### Crystals of space group Pmmm and their mean nearest-neighbour distance and density

Each row is one of 9 crystals of space group Pmmm, and the columns give its mean nearest-neighbour distance and density as calculated with PBE using VASP.

| crystal | mean nearest-neighbour distance (Å) | density (g/cm³) |
|---|---|---|
| Sr2Zr2Se3O3 | 2.48 | 4.9 |
| BaSrZrPbO6 | 2.28 | 6.7 |
| Zn4Ni2PdPt | 2.59 | 10.6 |
| Ta2AgAu | 2.88 | 15.7 |
| Hf2VWSi4 | 2.57 | 9.4 |
| TiNbMo2O8 | 1.99 | 5.6 |
| Na2In3Pb3 | 3.40 | 7.4 |
| NbW2Mo | 2.77 | 14.0 |
| NbWO5 | 1.93 | 6.1 |

Ta2AgAu has the highest density, 15.7 g/cm³, and Sr2Zr2Se3O3 the lowest, 4.9 g/cm³. There is a clear tendency in the table. Crystals whose mean nearest-neighbour distance is larger usually have a density that is higher. One pair that goes against it is Sr2Zr2Se3O3 (mean nearest-neighbour distance 2.48 Å, density 4.9 g/cm³) and NbWO5 (mean nearest-neighbour distance 1.93 Å, density 6.1 g/cm³). Sr2Zr2Se3O3 has the larger mean nearest-neighbour distance, yet its density is lower. Take the 4 crystals that contain oxygen. Their mean density is 5.8 g/cm³, against 11.4 g/cm³ for the others.